### Density, shear modulus and volume per atom of crystals that contain antimony

Calculated values (revPBE+D3(BJ), CP2K) of the density, shear modulus and volume per atom are listed for 7 crystals that contain antimony.

```
crystal   structure  density (g/cm³)  shear modulus (GPa)  volume per atom (Å³)
B3SbAs2        Imm2             5.75                118.0                  14.6
In2SbP          R3m             5.31                 22.8                  29.9
AlIn2Sb3       P3m1             5.30                 22.9                  32.5
AlBSb2        P-4m2             5.11                 46.1                  22.8
InAlSb2       P-4m2             5.11                 24.7                  31.3
B3SbP2         Imm2             4.61                141.6                  13.0
AlSb       wurtzite             4.34                 30.4                  28.5
```

The shear modulus is highest for B3SbP2 (141.6 GPa) and lowest for In2SbP (22.8 GPa). The shear modulus tends to be lower where the volume per atom is larger. Counterexample: AlIn2Sb3 and In2SbP. Volume per atom: 32.5 Å³ and 29.9 Å³. Shear modulus: 22.9 GPa and 22.8 GPa. So AlIn2Sb3 has the larger volume per atom and yet the higher shear modulus. Of the crystals, 3 contain boron. Their mean shear modulus is 101.9 GPa, against 25.2 GPa for the others.